Crystals that contain tantalum: mean nearest-neighbour distance and density

For 7 crystals that contain tantalum, the table gives the mean nearest-neighbour distance and density as calculated with rSCAN in GPAW. The mean atomic mass is not a calculated result but follows from the formula.

| crystal | mean nearest-neighbour distance (Å) | mean atomic mass (u) | density (g/cm³) |
|---|---|---|---|
| TaAl10Cu (R-3) | 2.713 | 43 | 4.533 |
| Ca2ScTaO6 (Fm-3m) | 2.142 | 40 | 5.219 |
| TaNbAs2 (Imm2) | 2.614 | 106 | 10.094 |
| Ta3Nb3As4C2 (P-3m1) | 2.454 | 95 | 10.261 |
| TiTa (CsCl type) | 2.825 | 114 | 10.942 |
| TaN (WC type) | 2.224 | 97 | 15.057 |
| Ta3W (Fm-3m) | 2.826 | 182 | 17.367 |

At 2.826 Å, the mean nearest-neighbour distance of Ta3W is the largest in the table. At 2.142 Å, that of Ca2ScTaO6 is the smallest. Mean nearest-neighbour distance and mean atomic mass mostly rise together: a larger mean nearest-neighbour distance usually means a higher mean atomic mass. One exception is TaAl10Cu compared with TaN: a larger mean nearest-neighbour distance (2.713 Å against 2.224 Å), but a lower mean atomic mass (43 u against 97 u). Compare TiTa and Ta3W: nearly equal mean nearest-neighbour distance (2.825 Å, 2.826 Å), clearly different mean atomic mass (114 u, 182 u).